Here are 9 crystals of space group R-3m with their elastic constant C13, volume per atom and Poisson's ratio. None of these numbers were measured. They come from PBEsol calculations run in Quantum ESPRESSO.

\begin{tabular}{lrrr}
\hline
crystal & C13 (GPa) & volume per atom (Å³) & Poisson's ratio \\
\hline
InAgSe2 & 58.9 & 21.640 & 0.3791 \\
GaInCu2O4 & 114.5 & 12.191 & 0.3646 \\
InTlS2 & 38.7 & 23.379 & 0.3018 \\
LiSbTe2 & 21.9 & 27.347 & 0.2430 \\
KLaS2 & 23.6 & 28.105 & 0.2527 \\
CsYTe2 & 19.7 & 37.748 & 0.2557 \\
CsInS2 & 28.5 & 26.139 & 0.2964 \\
AlAuS2 & 55.5 & 19.062 & 0.3420 \\
YScIn2N4 & 98.0 & 12.626 & 0.2760 \\
\hline
\end{tabular}

In most cases, the crystal with the higher elastic constant C13 has the smaller volume per atom. The tendency does not hold for InAgSe2 and AlAuS2. With 58.9 GPa against 55.5 GPa, InAgSe2 has the higher elastic constant C13, but with 21.640 Å³ against 19.062 Å³, its volume per atom is larger. At the top for volume per atom stands CsYTe2, with 37.748 Å³. At the bottom stands GaInCu2O4, with 12.191 Å³.